# Computed maximum shift of a host atom, defect formation energy and outward shift of the neighbours for point defects in crystals that contain indium

Each row of the table is one of 8 point defects in crystals that contain indium, and the columns give the maximum shift of a host atom, defect formation energy and outward shift of the neighbours. These values were obtained by calculation with MACE-MPA-0 in MACE 0.3.16.

```
crystal     crystal structure                                                                 defect  max. shift of a host atom (Å)  defect formation energy (eV)  mean outward shift of neighbours (Å)
Al3InN4                 Pm-3m                                    Al-on-In antisite, cell of 32 atoms                           0.11                          -4.8                                 -0.11
Al2Ga3InP6               P3m1                      In-on-Ga antisite (site 2 of 3), cell of 36 atoms                           0.14                           0.5                                  0.13
Al3InP4                 I-42m                      In-on-Al antisite (site 1 of 2), cell of 32 atoms                           0.14                           0.9                                  0.14
In4Te3                   R-3m                            In vacancy (next to 6 Te), cell of 27 atoms                           0.21                           0.3                                  0.04
Al3In                    R-3m  Al vacancy, −1.5% biaxial strain in the (111) plane, cell of 35 atoms                           0.25                           0.3                                 -0.04
In2CS                    P3m1                             In vacancy (4-fold site), cell of 35 atoms                           0.44                           1.3                                  0.44
InAs              zinc blende                                           As vacancy, cell of 31 atoms                           0.52                           1.3                                 -0.52
AlGaInAs3                P3m1                   As vacancy (next to 3 Al and 1 In), cell of 23 atoms                           1.02                           2.7                                 -0.34
```

- Sort the rows by defect formation energy and the maximum shift of a host atom mostly climbs along with it, so a higher defect formation energy usually means a larger maximum shift of a host atom.
- The In-on-Al antisite in Al3InP4 and the Al vacancy in Al3In run against this tendency. The In-on-Al antisite in Al3InP4 has the higher defect formation energy of the two (0.9 eV and 0.3 eV), while its maximum shift of a host atom is smaller (0.14 Å and 0.25 Å).
- Of all the crystals listed, the As vacancy in AlGaInAs3 has the largest maximum shift of a host atom and the Al-on-In antisite in Al3InN4 the smallest maximum shift of a host atom, with 1.02 Å and 0.11 Å.

These are neutral defects. Their energies are for exchanging atoms with the pure elements.